# The density of states near the Fermi level and distance to the site's neighbours of point defects in crystals that contain selenium

The table covers 7 point defects in crystals that contain selenium. Its columns give the density of states near the Fermi level and distance to the site's neighbours, as calculated with LDA in SIESTA 5.4.2.

| crystal | crystal structure | defect | DOS within 0.4 eV of the Fermi level (states/eV per atom) | mean distance to neighbours (Å) |
|---|---|---|---|---|
| PtSe2 | – | 8.33% Bi, sheet | 0.1 | 2.813 |
| TiSnSe2S2 | P3m1 | 12.5% P | 0.3 | 2.568 |
| TaSe2 | CdI2 type | 25% Al, −3% biaxial strain in the (0001) plane | 0.3 | 2.506 |
| NbW3SeS7 | P3m1 | 4.76% Sb | 0.3 | 2.790 |
| TiSnSe4 | – | 25% In, sheet | 0.4 | 2.733 |
| Cu3Se2 | P-42_1m | 25% Cl | 0.5 | 2.499 |
| NbSe2 | – | 4.17% P, sheet | 0.6 | 2.422 |

Of the crystals in the table, NbSe2 with 4.17% P has the highest density of states near the Fermi level, at 0.6 states/eV per atom. PtSe2 with 8.33% Bi has the lowest, at 0.1 states/eV per atom. Most crystals with a larger distance to the site's neighbours show a lower density of states near the Fermi level. TiSnSe4 with 25% In goes against this tendency when set beside TaSe2 with 25% Al. Its distance to the site's neighbours is larger (2.733 Å against 2.506 Å). Its density of states near the Fermi level is higher (0.4 states/eV per atom against 0.3 states/eV per atom).